The table lists the minimum optical phonon frequency, lattice parameter a and maximum zone-centre phonon frequency without LO shift of 7 crystals of space group P3m1 that contain iodine, which we calculate with SevenNet-0 in SevenNet 0.13.0.

```
crystal  min. optical phonon at Γ (cm⁻¹)  a (Å)  max. phonon at Γ, no LO shift (cm⁻¹)
PdPtPI                             -32.5   3.66                                 252.3
CoPtAsI                             43.1   3.69                                 263.9
Cu2ICl                              27.9   4.06                                 226.1
PdPtSbI                             42.0   4.08                                 146.1
Hg2AsI                             -75.5   4.30                                  97.2
Hg2BiI                              15.9   4.50                                  88.9
Cd2AsI                              28.9   4.54                                 195.9
```

Where the maximum zone-centre phonon frequency without LO shift is higher, the lattice parameter a is usually smaller. Cd2AsI and Hg2AsI run against this tendency: Cd2AsI has the higher maximum zone-centre phonon frequency without LO shift of the two (195.9 cm⁻¹ against 97.2 cm⁻¹), yet its lattice parameter a, 4.54 Å, is larger than that of Hg2AsI, 4.30 Å.

The 3 crystals that contain platinum have a mean lattice parameter a of 3.81 Å, the others one of 4.35 Å. Of all entries, Cd2AsI has the largest lattice parameter a, at 4.54 Å, and PdPtPI has the smallest, at 3.66 Å. We report imaginary phonon frequencies as negative values in the table. Any such value means that the structure is not stable in this form.